The values below are calculated with r2SCAN+D3(BJ) in the unnamed code and cover the band gap, volume per atom and density of 8 crystals that contain oxygen. The mean atomic mass is fixed by the formula and needs no calculation.

```
crystal     structure  mean atomic mass (u)  band gap (eV)  volume per atom (Å³)  density (g/cm³)
ScAuO2         P4/mmm                 68.48            0.0                  14.1              8.1
CuSnO2           P4mm                 53.56            0.0                  16.0              5.6
MoSnO5           Amm2                 42.09            0.0                  13.8              5.1
Ti3SnO8          Immm                 32.53            2.2                  10.8              5.0
TiGeO4           Cmmm                 30.75            1.7                   9.8              5.2
MgGeO3            R-3                 28.99            5.0                   9.6              5.0
ZnH2O2          P-3m1                 19.88            3.2                   7.9              4.2
H2C10SO2F4        P-1                 13.80            3.2                  11.6              2.0
```

In most cases, the crystal with the larger band gap has the lower mean atomic mass. The tendency does not hold for MgGeO3 and H2C10SO2F4. With a band gap of 5.0 eV, MgGeO3 exceeds H2C10SO2F4 (3.2 eV) in this respect, but its mean atomic mass of 28.99 u is higher than that of H2C10SO2F4, which is 13.80 u. The 3 crystals that contain tin have a mean band gap of 0.7 eV, and the others one of 2.6 eV.